We calculated density, Debye temperature and bulk modulus for 16 crystals that contain copper. The runs used CHGNet 0.3.0 in the chgnet package. Results are in the table.

| crystal | structure | density (g/cm³) | elastic Debye temperature (K) | bulk modulus (GPa) |
|---|---|---|---|---|
| Mg3CuO4 | Pm-3m | 4.3 | 610 | 143.68 |
| MnCuO2 | P4/mmm | 6.0 | 384 | 135.21 |
| Sr4MnCuO6 | C2/m | 5.1 | 375 | 90.94 |
| NiCu5O8 | R-3m | 5.9 | 341 | 143.00 |
| LaHf2CuO6 | P4/mmm | 8.0 | 327 | 174.84 |
| GaInCu2W4O16 | C2 | 7.6 | 309 | 103.69 |
| Co3CuPd4O8 | R-3m | 7.5 | 285 | 160.15 |
| CoCu3Pd4O8 | R-3m | 7.3 | 280 | 145.13 |
| Ni3Cu2SbO8 | R-3m | 6.0 | 265 | 104.63 |
| MgCd2CuO4 | R3m | 5.4 | 259 | 92.76 |
| Cu3Pd | Cu3Au type | 9.6 | 255 | 141.84 |
| Mg2Cu | antifluorite | 3.1 | 241 | 40.63 |
| CuCl | wurtzite | 4.2 | 214 | 57.55 |
| ZnCu2GeS4 | I-42m | 4.3 | 198 | 67.51 |
| MnCuSb | half-Heusler | 7.1 | 159 | 94.68 |
| Cu2O | Pn-3m | 6.1 | 76 | 140.91 |

The bulk modulus ranges from 40.63 GPa for Mg2Cu to 174.84 GPa for LaHf2CuO6. Sorting by bulk modulus roughly sorts by density too. A higher bulk modulus mostly means a higher density. An exception: Mg3CuO4 has a higher bulk modulus than MnCuSb (143.68 GPa, 94.68 GPa), but a lower density (4.3 g/cm³, 7.1 g/cm³). Compare also NiCu5O8 with GaInCu2W4O16. The bulk modulus is higher for NiCu5O8 (143.00 GPa) than for GaInCu2W4O16 (103.69 GPa). The density does not follow. It is lower for NiCu5O8 (5.9 g/cm³) than for GaInCu2W4O16 (7.6 g/cm³).